Listed: distance to the site's neighbours and change in volume per atom of 12 carbon-doped crystals, computed with GFN1-xTB in tblite.

| crystal | crystal structure | defect | mean distance to neighbours (Å) | change in volume (%) |
|---|---|---|---|---|
| Ga2AsP | C2 | C-doped, cell of 36 atoms | 2.149 | -3.254 |
| Al2Ga3SbAs4 | R3m | C-doped, cell of 30 atoms | 2.105 | -4.779 |
| GaAlP2 | P-4m2 | C-doped, cell of 32 atoms | 2.125 | -3.118 |
| SiGe6Sn5 | P31m | C-doped, cell of 36 atoms | 2.173 | -5.165 |
| Al3As2P | Imm2 | C-doped, cell of 30 atoms | 2.048 | -3.235 |
| In2AsP | P-4m2 | C-doped, cell of 24 atoms | 2.284 | -4.022 |
| GaAlAs2 | P-4m2 | C-doped, cell of 32 atoms | 2.082 | -3.630 |
| In6As5P | P3m1 | C-doped, cell of 48 atoms | 2.281 | -2.498 |
| Al2Ga4As3P3 | Cm | C-doped, cell of 36 atoms | 2.132 | -2.900 |
| In5As3P2 | R3m | C-doped, cell of 30 atoms | 2.297 | -3.149 |
| GaAs | Cmc2_1 | C-doped, +1% biaxial strain in the (10-10) plane, cell of 32 atoms | 2.139 | -2.348 |
| InP | I-4m2 | C-doped, −1.5% biaxial strain in the (001) plane, cell of 32 atoms | 2.284 | -2.007 |

No clear relation between the distance to the site's neighbours and the change in volume per atom is seen in this table. The 8 crystals that contain phosphorus have a mean change in volume per atom of -3.023 %, the others a mean of -3.981 %.